## Calculated density of states near the Fermi level, surface energy and work function for films with (100) faces that contain lead

The numbers below are calculated, not measured: density of states near the Fermi level, surface energy and work function for 15 films with (100) faces that contain lead, obtained with PBEsol in VASP.

```
crystal          crystal structure    film  DOS within 0.2 eV of the Fermi level (states/eV per atom)  surface energy (J/m²)  work function (eV)
BaPb(100)                     Cmcm   7.9 Å                                                        0.9                   0.71               3.111
Tl2SnPbTe4(100)               C2/m  22.2 Å                                                        0.6                   0.30               4.210
RuPb2(100)                  rutile   6.7 Å                                                        0.6                   0.91               4.050
SnPb(100)                     Pmma   9.5 Å                                                        0.6                   0.46               4.081
AuRhPb4(100)                  I422  10.4 Å                                                        0.6                   0.52               3.881
Y2Pd2Pb(100)                P4/mbm  11.6 Å                                                        0.5                   1.30               3.131
Lu2Pd2Pb(100)               P4/mbm  11.5 Å                                                        0.5                   1.30               3.314
AlPb(100)                     C2/m  21.1 Å                                                        0.5                   0.51               3.921
RuPbO4(100)                P-42_1m   9.5 Å                                                        0.4                   0.45               5.359
Ge2SnPb2C(100)               I-4m2   6.2 Å                                                        0.4                   0.30               4.117
GaSn2Pb2(100)                 P2/c  18.3 Å                                                        0.4                   0.45               3.997
BaMg2Pb2(100)               P4/nmm   9.9 Å                                                        0.4                   0.64               3.513
Ge2SnPb(100)                Pmn2_1   6.6 Å                                                        0.4                   0.63               4.687
SrCuPbO3(100)                 Imm2   5.3 Å                                                        0.3                   1.07               2.998
InPb4Te5(100)               I4/mmm   9.0 Å                                                        0.1                   0.31               4.063
```

There is a general tendency for the surface energy to be lower when the work function is larger, but it is a tendency, not a strict rule. Compare Ge2SnPb(100) with GaSn2Pb2(100). Although Ge2SnPb(100) has the larger work function, 4.687 eV against 3.997 eV, its surface energy of 0.63 J/m² is higher than that of GaSn2Pb2(100), 0.45 J/m². The work function hardly separates RuPb2(100) (4.050 eV) from SnPb(100) (4.081 eV), but the surface energy does: 0.91 J/m² for the first and 0.46 J/m² for the second. Of all the entries, SrCuPbO3(100) has the smallest work function (2.998 eV), while RuPbO4(100) has the largest (5.359 eV).